## Computed maximum atomic spin moment and distance to the site's neighbours of point defects in crystals that contain iron

We report the maximum atomic spin moment and distance to the site's neighbours of 12 point defects in crystals that contain iron. All values were computed with PBE in VASP.

| crystal | crystal structure | defect | max. spin moment of an atom (μB) | mean distance to neighbours (Å) |
|---|---|---|---|---|
| FePd3 | Cu3Au type | Zn-doped, cell of 32 atoms | 3.26 | 2.77 |
| FePt | P4/mmm | 25% Au, +1.6% biaxial strain in the (001) plane | 2.99 | 2.73 |
| Fe2Ni3PdRu2 | P4mm | 8.33% Ag | 2.87 | 2.66 |
| Fe3Ni3Pt2 | P-4m2 | 16.7% Ga | 2.92 | 2.66 |
| HfFe2 | cubic Laves | Zn-doped, cell of 24 atoms | 1.83 | 2.52 |
| Fe4Co3Ni | P4/mmm | 16.7% Cu | 2.75 | 2.49 |
| AlFe3 | Fm-3m | Mn-doped, cell of 32 atoms | 2.37 | 2.48 |
| FePCl | Pmn2_1 | 25% S | 0.58 | 2.31 |
| CrFeN2 | P3m1 | 12.5% S | 1.54 | 2.28 |
| GaFeO3 | R32 | In-doped, cell of 40 atoms | 4.03 | 2.17 |
| ScFeO3 | R32 | Hf-doped, cell of 40 atoms | 3.97 | 2.10 |
| LiFeO2 | I4_1/amd | 25% Mg | 3.58 | 2.07 |

Among these crystals, the distance to the site's neighbours is largest for Zn-doped FePd3 (2.77 Å). It is smallest for LiFeO2 with 25% Mg (2.07 Å). We find no clear trend between the maximum atomic spin moment and the distance to the site's neighbours. The 3 crystals that contain oxygen have a mean distance to the site's neighbours of 2.11 Å. The remaining crystals average 2.54 Å.